The table below lists the distance to the site's neighbours and change in volume per atom of 6 point defects in crystals that contain silicon, as calculated with PBEsol in GPAW 26.7.0.

```
crystal   crystal structure                      defect  mean distance to neighbours (Å)  change in volume (%)
SiGe6Sn5               P3m1                    16.7% Sb                           2.7862                  4.64
MoSiGe                 I4mm  Bi-doped, cell of 27 atoms                           2.7720                  3.77
SiGe2Sn               P-4m2                    6.25% Sb                           2.7158                  1.98
SiGe3                  C2/m                    8.33% Al                           2.4804                  0.53
WSiGe                  I4mm  Ga-doped, cell of 27 atoms                           2.6748                  0.06
Si4GeSn3               P3m1                    16.7% In                           2.5890                 −0.22
```

- A larger distance to the site's neighbours was usually found in the crystals whose change in volume per atom was larger.
- One exception was SiGe3 with 8.33% Al, whose change in volume per atom of 0.53 % was larger than the 0.06 % of Ga-doped WSiGe, while its distance to the site's neighbours, 2.4804 Å, was smaller than that of Ga-doped WSiGe, 2.6748 Å.
- Of the crystals in the table, SiGe6Sn5 with 16.7% Sb had the largest distance to the site's neighbours, at 2.7862 Å, and SiGe3 with 8.33% Al the smallest, at 2.4804 Å.